Calculations with HSE06, carried out in VASP 6.6.1, provide the ionisation energy and band gap of the 13 films that contain aluminium listed below. Structural relaxation was carried out in advance with PBE, not with the method used for the values reported here.

| crystal | crystal structure | film | ionisation energy (eV) | band gap (eV) |
|---|---|---|---|---|
| Al2O3(100) | C2/m | 17.4 Å | 8.1 | 5.942 |
| AlGa2N3(11-20) | P3m1 | 8.0 Å | 6.4 | 2.817 |
| Al3AsP2(11-20) | P3m1 | 5.9 Å | 6.0 | 1.034 |
| Al3As2P(11-20) | P3m1 | 8.0 Å | 6.0 | 1.915 |
| Al2AsP(11-20) | R3m | 6.0 Å | 5.9 | 0.979 |
| InAlN2(11-20) | P3m1 | 5.0 Å | 5.8 | 1.716 |
| Al5AsP4(100) | I-4 | 8.8 Å | 5.6 | 1.188 |
| Al2PN(11-20) | P3m1 | 8.7 Å | 5.5 | 1.958 |
| Al5SbAs3P(010) | Imm2 | 4.1 Å | 5.5 | 2.066 |
| Al4TeSeC2(11-20) | – | 7 Å, Se at the surface | 5.4 | 1.651 |
| YAl3N4(11-20) | P3m1 | 4.9 Å | 5.0 | 2.579 |
| Al4C3(10-11) | R-3m | 14.4 Å | 4.8 | 2.262 |
| MgAl2N2(11-20) | R-3m | 9.1 Å | 4.4 | 1.487 |

Of the crystals in the table, Al2O3(100) has the highest ionisation energy, at 8.1 eV, and MgAl2N2(11-20) has the lowest, at 4.4 eV. No clear relation between ionisation energy and band gap is apparent in this table.